## Crystals of space group Cm: net spin moment per atom and volume per atom

Calculated values of net spin moment per atom and volume per atom are given for 6 crystals of space group Cm. The calculations used rev-vdW-DF2 in VASP.

| crystal | net moment per atom (μB) | volume per atom (Å³) |
|---|---|---|
| Mn2P2Te3S3 | 0.903 | 23.67 |
| Co2NiBrCl5 | 0.889 | 20.47 |
| CuGeO2 | 0.102 | 11.72 |
| CrFeCl4 | 1.312 | 21.02 |
| CrMoN3F3 | 0.122 | 14.60 |
| AlCo | 0.074 | 11.90 |

The volume per atom of Mn2P2Te3S3 is the largest in the table, at 23.67 Å³, and that of CuGeO2 the smallest, at 11.72 Å³. Where the net spin moment per atom is larger, the volume per atom is mostly larger too. For CuGeO2 and AlCo the order is different: CuGeO2 has the larger net spin moment per atom (0.102 μB versus 0.074 μB), while its volume per atom (11.72 Å³) is smaller than that of AlCo (11.90 Å³).